### Crystals of space group Cm that contain sulfur: band gaps

None of the values below were measured. The band gaps of these 7 crystals of space group Cm that contain sulfur were calculated with LDA in FLEUR MaX-R8.1. Before these calculations, the crystal structures had been relaxed with PBEsol. The mean atomic mass is not a result of the calculations. It follows directly from the chemical formula.

| crystal | band gap (eV) | mean atomic mass (u) |
|---|---|---|
| Pb4Te2SeS | 0.82 | 149.38 |
| Au2HgSnSe3S | 0.00 | 122.78 |
| Cd4Te2SeS | 0.26 | 101.98 |
| Ag2HgSnSe3S | 0.00 | 100.50 |
| Sn2TeS | 0.00 | 99.27 |
| Ge2TeS | 0.45 | 76.23 |
| MnZnS2 | 0.71 | 46.11 |

No clear pattern links mean atomic mass and band gap among these crystals. Among the 3 crystals that contain tin, the mean band gap is 0.00 eV. For all the others it is 0.56 eV. Measured band gaps are usually larger than those calculated with LDA.